Mean nearest-neighbour distance and formation energy of crystals that contain indium

Using MACE 0.3.16 and MACE-MPA-0, the mean nearest-neighbour distance and formation energy were calculated for 8 crystals that contain indium, as listed in the table below.

| crystal | structure | mean nearest-neighbour distance (Å) | formation energy (eV/atom) |
|---|---|---|---|
| InGaZnO4 | Imma | 2.049 | −1.773 |
| ZnIn2GeO6 | I4/m | 1.957 | −1.463 |
| Ga3InP4 | P-4m2 | 2.419 | −0.365 |
| ZrAlInNi2 | Cmmm | 2.623 | −0.361 |
| AlGa2InAs4 | R3m | 2.511 | −0.337 |
| In2GeTe2S2 | Imm2 | 2.611 | −0.200 |
| In3AuSn4 | C2/m | 2.967 | 0.022 |
| InP | I4/mcm | 2.737 | 0.263 |

Crystals with a larger mean nearest-neighbour distance mostly have a higher formation energy as well. InGaZnO4 and ZnIn2GeO6 go against this: InGaZnO4 has a mean nearest-neighbour distance of 2.049 Å and ZnIn2GeO6 one of 1.957 Å, but the formation energy is −1.773 eV/atom for InGaZnO4 and −1.463 eV/atom for ZnIn2GeO6, so that of InGaZnO4 is lower. The highest formation energy belongs to InP, and the lowest to InGaZnO4.